Computed minimum direct gap and ionisation energy for films with (010) faces

For 13 films with (010) faces, we calculated minimum direct gap and ionisation energy with WC in SIESTA. The results are in the table. Before the calculations, the structures were relaxed with PBEsol.

```
crystal,crystal structure,film,minimum direct gap (eV),ionisation energy (eV)
ZnSb(010),Pbca,3.8 Å,1.433,4.56
Ba2LaNbO6(010),C2/m,9.1 Å,2.304,4.83
AlHO2(010),Pnma,4.3 Å,3.885,8.43
AlIn2As3(010),Imm2,18.9 Å,0.846,4.91
Si4GeSn(010),Cm,"8.0 Å, H-capped",1.153,4.65
GaAgAsBr(010),Cc,8.3 Å,1.268,4.96
Al3Ga2InAs6(010),Cm,6.1 Å,0.426,5.18
LaYO3(010),P2_1/m,3.8 Å,4.061,4.46
SiC(010),Cm,5.9 Å,0.348,4.81
ZnHg3Te2Se2(010),Cm,10.9 Å,0.868,5.05
CdSbS2Br(010),C2/m,7.8 Å,1.844,6.08
TiGeO4(010),Cmmm,12.9 Å,1.295,7.72
ZrTiO4(010),Pc,9.9 Å,3.654,7.47
```

Across the table, the ionisation energy ranges from 4.46 eV for LaYO3(010) to 8.43 eV for AlHO2(010). The minimum direct gap and the ionisation energy show no clear relation in this table. Crystals that contain oxygen (5 of them) average 6.58 eV in ionisation energy, the rest 5.03 eV.